## Maximum atomic spin moments of crystals of space group Pm-3m

For 10 crystals of space group Pm-3m, the maximum atomic spin moments were calculated with LDA using FLEUR MaX-R8.1, and the results are collected in the table below. Structural relaxation was carried out separately, with PBEsol, before the present calculations were run. The mean atomic mass listed here requires no calculation beyond averaging the atomic masses in the formula.

```
crystal  max. spin moment of an atom (μB)  mean atomic mass (u)
GdRh3B                                6.9                    95
CoMo15                                1.0                    94
Hf3CrN4                               2.6                    80
HfCo3C                                0.2                    73
Ni3AgC                                0.0                    59
Mn3ZnN                                1.0                    49
Mn3NiN                                0.0                    48
AlFe3B                                1.2                    41
Cr4C3N                                0.9                    32
NdB6                                  3.2                    30
```

The 3 crystals that contain boron have a mean maximum atomic spin moment of 3.8 μB, against 0.8 μB for the rest. The maximum atomic spin moment and the mean atomic mass do not appear to be related in any consistent way here.